### Computed bulk modulus, Debye temperature and lattice parameter a of selected crystals of space group R32 that contain nitrogen

Calculated values of bulk modulus, Debye temperature and lattice parameter a for 10 crystals of space group R32 that contain nitrogen follow. Method: PBEsol. Program: VASP. The column of mean atomic mass comes from the chemical formula alone.

<table>
<tr><th>crystal</th><th>bulk modulus (GPa)</th><th>mean atomic mass (u)</th><th>elastic Debye temperature (K)</th><th>a (Å)</th></tr>
<tr><td>TaV2N3</td><td>355</td><td>54</td><td>799.04</td><td>4.85</td></tr>
<tr><td>TaNb2N3</td><td>347</td><td>68</td><td>707.83</td><td>5.08</td></tr>
<tr><td>Ta2NbN3</td><td>356</td><td>83</td><td>653.73</td><td>5.07</td></tr>
<tr><td>TaMo2N3</td><td>371</td><td>69</td><td>650.95</td><td>4.99</td></tr>
<tr><td>Sc5AlN6</td><td>174</td><td>28</td><td>635.15</td><td>6.28</td></tr>
<tr><td>Ta2MoN3</td><td>367</td><td>83</td><td>611.18</td><td>5.04</td></tr>
<tr><td>TaW2N3</td><td>391</td><td>98</td><td>552.24</td><td>4.98</td></tr>
<tr><td>Ta3C2N</td><td>327</td><td>97</td><td>542.49</td><td>5.18</td></tr>
<tr><td>W3P2N</td><td>284</td><td>105</td><td>386.00</td><td>5.42</td></tr>
<tr><td>W3PN2</td><td>273</td><td>102</td><td>284.44</td><td>5.22</td></tr>
</table>

TaV2N3 has the highest Debye temperature in the table (799.04 K), and W3PN2 has the lowest Debye temperature (284.44 K). In most cases, the mean atomic mass is lower where the Debye temperature is higher.

One case against the trend: for TaNb2N3 the Debye temperature is 707.83 K and the mean atomic mass is 68 u, for Sc5AlN6 the Debye temperature is 635.15 K and the mean atomic mass is 28 u. The higher Debye temperature here comes with the higher mean atomic mass. The mean Debye temperature is 407.56 K among the 3 crystals that contain tungsten and 657.20 K among the others.